The table lists 14 crystals that contain aluminium. For each, the effective hole mass and density come from PW91 calculations run in VASP 6.6.1.

```
crystal,hole mass (mₑ),density (g/cm³)
YScAl2N4 (C2),0.432,4.57
AlGa3SbP3 (Pmm2),0.298,4.10
AlBiO3 (R3m),1.415,8.22
ScAlN2 (P-4m2),1.931,3.30
NbAlO4 (P2_1/c),1.585,5.29
AlGa2InS6 (R3),0.651,4.04
AlGa2As3 (I-4m2),0.104,4.58
Al2O3 (R3m),0.774,3.65
ScAlO3 (P4/mbm),0.694,4.14
AlGaS3 (R3c),0.635,3.54
AlIn2N3 (Cmc2_1),0.340,5.92
AlGa2P2N (Imm2),0.205,3.92
ScAlO3 (C2/c),0.945,4.11
Al2AsP (Cm),0.292,3.00
```

AlBiO3 has the highest density in the table (8.22 g/cm³). The lowest density belongs to Al2AsP (3.00 g/cm³). For this set, the density and the effective hole mass appear unrelated.

Densities from PW91 are usually slightly too low, because its volumes are usually slightly larger than measured.